The table below lists 14 crystals of the NiAs type with their lattice parameter c and minimum optical phonon frequency. All values were calculated with PET-MAD-S 1.6 in UPET 0.3.1.

```
crystal  c (Å)  min. optical phonon at Γ (cm⁻¹)
NiAs     4.972                              114
NiSn     5.064                              135
NiSb     5.099                              128
CuBi     5.181                               60
TiN      5.201                              239
PtGe     5.389                               66
PtSn     5.479                               81
NbC      5.529                              162
PtSb     5.541                               50
AlSn     5.606                               90
PdS      5.790                               87
GaSn     5.835                               82
InSn     6.569                               75
NbTe     7.541                              137
```

We do not see any clear link between minimum optical phonon frequency and lattice parameter c for these crystals. Averaged over the 3 crystals that contain platinum, the minimum optical phonon frequency is 66 cm⁻¹, compared with 119 cm⁻¹ for the rest.